## Calculated formation energy and bulk modulus of crystals of space group P-43m

Each row gives one of 7 crystals of space group P-43m. The columns hold the formation energy and bulk modulus, as calculated with PBEsol in GPAW.

```
crystal      formation energy (eV/atom)  bulk modulus (GPa)
Si3PbC4                           0.302              187.53
Zn3CdS4                          -0.768               74.47
Lu3YPt4Sb4                       -1.187              113.16
GeSn4C3                           0.783              102.32
B4SbAs3                           0.112              127.58
Nb4Co4Si3Ge                      -0.674              206.89
Zr3SnC4                           0.090              144.96
```

Knowing the formation energy of a crystal in this table says little about its bulk modulus. Nb4Co4Si3Ge has the highest bulk modulus in the table, at 206.89 GPa. Zn3CdS4 has the lowest, at 74.47 GPa.